## Density of states near the Fermi level, mean nearest-neighbour distance, formation energy and density in a set of crystals of space group R-3m

The table below lists the density of states near the Fermi level, mean nearest-neighbour distance, formation energy and density of 12 crystals of space group R-3m, all calculated with SCAN in VASP.

| crystal | DOS within 0.2 eV of the Fermi level (states/eV per atom) | mean nearest-neighbour distance (Å) | formation energy (eV/atom) | density (g/cm³) |
|---|---|---|---|---|
| TaPd | 0.778 | 2.826 | -0.14 | 14.91 |
| Sc2GeTe | 0.146 | 2.794 | -1.14 | 5.17 |
| Sc2GeSe | 0.170 | 2.724 | -1.40 | 4.82 |
| Hf2Al3Pd | 0.769 | 2.708 | -0.71 | 9.08 |
| PtIr | 1.126 | 2.702 | 0.10 | 22.68 |
| Hf2Al3Rh | 0.695 | 2.696 | -0.77 | 9.15 |
| TiW4 | 0.397 | 2.689 | -0.11 | 16.87 |
| Sc2GeS | 0.260 | 2.682 | -1.52 | 4.19 |
| HfTiGe2 | 0.232 | 2.603 | -0.60 | 8.53 |
| Zr2Hf3N5 | 0.316 | 2.241 | -1.99 | 11.25 |
| Zr2Mo3N5 | 0.497 | 2.194 | -0.89 | 8.31 |
| VMoC2 | 0.547 | 2.106 | -0.20 | 7.39 |

Knowing the mean nearest-neighbour distance of a crystal in this table does not tell us much about its formation energy. In Sc2GeS 2.682 Å, Sc2GeSe 2.724 Å, Sc2GeTe 2.794 Å, only one element is replaced, each time by the one below it in the same group, and the mean nearest-neighbour distance keeps rising.